### Crystals of space group Pm that contain sulfur: computed effective hole mass, density and volume per atom

We calculated effective hole mass, density and volume per atom for 9 crystals of space group Pm that contain sulfur with r2SCAN+D3(BJ) in VASP 6.6.1, and the results are collected in the table below.

| crystal | hole mass (mₑ) | density (g/cm³) | volume per atom (Å³) |
|---|---|---|---|
| In8Se7S | 0.2 | 5.3 | 29.2 |
| Al5Ga3Te3Se3S2 | 0.3 | 4.1 | 26.2 |
| Ga8Se7S | 0.3 | 4.9 | 24.1 |
| Al7GaTe3Se3S2 | 0.3 | 3.7 | 26.3 |
| Al8Se7S | 0.5 | 3.4 | 24.5 |
| W4Se5S3 | 0.7 | 8.7 | 19.5 |
| Ag2C2SN2O | 0.8 | 4.0 | 16.4 |
| W3MoTe2S6 | 0.9 | 7.6 | 20.0 |
| Mo4Se7S | 0.9 | 6.7 | 20.1 |

For Al8Se7S 0.5 mₑ, Ga8Se7S 0.3 mₑ, In8Se7S 0.2 mₑ, with one element stepping down the periodic table, the effective hole mass goes down at every step. In most cases a larger effective hole mass goes along with a smaller volume per atom.

Mo4Se7S and W4Se5S3 are a case where it does not hold. Mo4Se7S has 0.9 mₑ for effective hole mass and W4Se5S3 has 0.7 mₑ, yet the volume per atom of Mo4Se7S is larger, at 20.1 Å³ against 19.5 Å³. If we split the table, the 3 crystals that contain gallium come to 0.3 mₑ on average for effective hole mass, and the remaining ones to 0.7 mₑ.